Mean nearest-neighbour distance, formation energy and density of crystals of two elements

This table presents the mean nearest-neighbour distance, formation energy and density of 8 crystals of two elements. The values were computed with revTPSS using VASP 6.6.1. Mean atomic masses are fixed by the chemical formula and therefore require no calculation.

| crystal | mean atomic mass (u) | mean nearest-neighbour distance (Å) | formation energy (eV/atom) | density (g/cm³) |
|---|---|---|---|---|
| Ge7Sn5 (C2) | 92 | 2.60 | 0.07 | 6.3 |
| PbTe (NiAs type) | 167 | 3.27 | -0.35 | 8.0 |
| ZrTe (Pnma) | 109 | 2.87 | -0.98 | 7.5 |
| NbRu (CsCl type) | 97 | 2.73 | -0.17 | 10.3 |
| ZrTe (WC type) | 109 | 2.91 | -1.03 | 7.7 |
| WB (I4_1/amd) | 97 | 2.10 | -0.46 | 15.8 |
| InP (rock salt) | 73 | 2.74 | -0.01 | 5.9 |
| Si5Sn (P3m1) | 43 | 2.39 | 0.11 | 3.2 |

As a rule, those crystals whose mean atomic mass is higher have a formation energy that is lower. Not every pair follows the trend. PbTe, whose mean atomic mass is higher than that of ZrTe (Pnma) (167 u versus 109 u), has a formation energy of -0.35 eV/atom, which is higher than the -0.98 eV/atom found for ZrTe (Pnma). A mean formation energy of -0.79 eV/atom is found for the 3 entries that contain tellurium, against -0.09 eV/atom for the rest of the table.